Films that contain selenium: surface energy and mean nearest-neighbour distance

Here we collect 15 films that contain selenium and list their surface energy and mean nearest-neighbour distance. All values were calculated with SevenNet-l3i5, using SevenNet.

| crystal | crystal structure | film | surface energy (J/m²) | mean nearest-neighbour distance (Å) |
|---|---|---|---|---|
| PdSe2(010) | Pa-3 | 12.5 Å | 0.05 | 2.4853 |
| Pd2TeSe3(100) | P2_1 | 6.1 Å | 0.16 | 2.4556 |
| GeSnSe2(11-20) | R3m | 8.2 Å | 0.16 | 2.6603 |
| MgHgTeSe(11-20) | R3m | 4.4 Å | 0.16 | 2.6191 |
| Na4SeS(101) | P4/mmm | 7.7 Å | 0.19 | 2.8736 |
| SnSe(110) | rock salt | 12.6 Å | 0.19 | 2.8315 |
| CdSe(110) | zinc blende | 4.4 Å | 0.22 | 2.5945 |
| Zn5TeSe4(100) | I-4m2 | 4.1 Å | 0.25 | 2.4295 |
| InCuSe2(110) | I-42d | 4.2 Å | 0.25 | 2.4409 |
| Cd3TeSeS(010) | Cm | 6.6 Å | 0.27 | 2.5994 |
| ZnSe(110) | zinc blende | 8.0 Å | 0.36 | 2.4344 |
| Pb4SeS3(11-20) | R-3m | 10.7 Å | 0.39 | 2.8737 |
| Mg2Zn2SeS3(11-20) | P3m1 | 7.9 Å | 0.46 | 2.3598 |
| PbSe(110) | rock salt | 6.5 Å | 0.49 | 3.0103 |
| RhPSe(001) | P2_13 | 11.6 Å | 0.67 | 2.3212 |

In this table there is no clear relation between surface energy and mean nearest-neighbour distance. The largest mean nearest-neighbour distance in the table belongs to PbSe(110), at 3.0103 Å, and the smallest to RhPSe(001), at 2.3212 Å.